### Effective electron mass, volume per atom, effective hole mass and density in crystals that contain carbon

Using VASP and PBE, I worked out the effective electron mass, volume per atom, effective hole mass and density of 8 crystals that contain carbon. The results are gathered in the table.

```
crystal	structure	electron mass (mₑ)	volume per atom (Å³)	hole mass (mₑ)	density (g/cm³)
SiC5N8	I-4	0.7	7.5	1.750	3.15
Si5C7	P1	0.5	9.3	0.358	3.32
HfSi6C7	R3m	1.2	11.2	0.801	4.55
Al4C3	R-3m	0.3	11.7	0.720	2.93
Si3Sn2C5	P3m1	0.4	12.8	0.507	4.96
Ag2CO3	P-1	0.8	14.7	1.775	5.19
HfSnC2	P3m1	0.5	16.2	0.378	8.23
Si10GeC	Cm	0.3	18.8	0.241	2.69
```

Crystals with a larger effective electron mass mostly turn out to have a larger effective hole mass as well. The tendency does not hold for Si5C7 compared with Al4C3. Although the effective electron mass of Si5C7 is larger (0.5 mₑ against 0.3 mₑ), its effective hole mass, 0.358 mₑ, is smaller than the 0.720 mₑ of Al4C3.